Crystals of space group R-3: elastic constant C12, transverse speed of sound and shear modulus

Each row is one of 11 crystals of space group R-3. The columns give elastic constant C12, transverse speed of sound and shear modulus. Every value was calculated with PET-OMat-S, using UPET 0.3.1.

| crystal | C12 (GPa) | transverse speed of sound (km/s) | shear modulus (GPa) |
|---|---|---|---|
| ZrV6N7 | 165.6 | 2.489 | 38.83 |
| La2TiRuO6 | 163.5 | 2.951 | 60.77 |
| HfNiO3 | 153.9 | 3.025 | 75.33 |
| TiZnO3 | 152.3 | 3.034 | 46.06 |
| Ti2AlFeO6 | 126.6 | 3.411 | 49.55 |
| MgGeO3 | 124.9 | 4.359 | 90.51 |
| LaFe2BiO6 | 101.3 | 2.780 | 46.26 |
| LiFePO4 | 57.2 | 2.648 | 22.03 |
| ZnCdC2S6 | 48.4 | 2.134 | 15.49 |
| MgCdC2S6 | 38.1 | 2.451 | 17.80 |
| Li3SbSe3 | 13.7 | 2.114 | 17.17 |

The highest shear modulus belongs to MgGeO3, at 90.51 GPa. The lowest belongs to ZnCdC2S6, at 15.49 GPa. The transverse speed of sound and the shear modulus tend to rise together. Crystals with a higher transverse speed of sound mostly have a higher shear modulus. The trend fails for TiZnO3 and La2TiRuO6. By transverse speed of sound, TiZnO3 is ahead: 3.034 km/s against 2.951 km/s. By shear modulus, the result is lower for TiZnO3: 46.06 GPa against 60.77 GPa. One more case is Ti2AlFeO6 against HfNiO3. For transverse speed of sound, Ti2AlFeO6 has 3.411 km/s and HfNiO3 has 3.025 km/s. For shear modulus, Ti2AlFeO6 has 49.55 GPa and HfNiO3 has 75.33 GPa. Ti2AlFeO6 thus combines the higher transverse speed of sound with the lower shear modulus. A mean shear modulus of 55.79 GPa holds for the 7 crystals that contain oxygen. The remaining ones average 22.32 GPa.

Not all of these crystals are known to be makeable. The calculations do not settle this. Some exist only on paper.